I've put the distance to the site's neighbours and density of states near the Fermi level of 12 tantalum-doped crystals into the table below. The figures come from r2SCAN calculations run in VASP.

```
crystal	crystal structure	defect	mean distance to neighbours (Å)	DOS within 0.4 eV of the Fermi level (states/eV per atom)
HfAl2	P6_3/mmc	Ta-doped, cell of 36 atoms	3.0820	0.3
ZrV2	cubic Laves	Ta-doped, cell of 24 atoms	3.0080	1.8
ZrGa3	I4/mmm	Ta-doped, cell of 36 atoms	2.8756	0.3
TiSi	Cmmm	Ta-doped, cell of 32 atoms	2.7703	0.5
HfB2	P6/mmm	Ta-doped, cell of 24 atoms	2.4879	0.1
VB2	P6/mmm	Ta-doped, cell of 24 atoms	2.3459	0.4
Zr2HfN3	P-3m1	Ta-doped, cell of 24 atoms	2.2552	0.3
TiNbC2	R-3m	Ta-doped, cell of 28 atoms	2.2058	0.3
ZrHfN	Pmn2_1	Ta-doped, cell of 24 atoms	2.2049	0.4
NbCrN	P4/nmm	Ta-doped, cell of 24 atoms	2.1723	0.4
Nb4Al2CN	P-3m1	Ta-doped, cell of 32 atoms	2.1544	0.3
NbO	Pm-3m	Ta-doped, cell of 24 atoms	2.0944	0.4
```

The distance to the site's neighbours ranges from 2.0944 Å for Ta-doped NbO up to 3.0820 Å for Ta-doped HfAl2. The density of states near the Fermi level does not follow the distance to the site's neighbours in any clear way in this set. Split the table into the 4 crystals that contain niobium and the rest, and the mean distance to the site's neighbours is 2.1567 Å in the first group and 2.6287 Å in the second.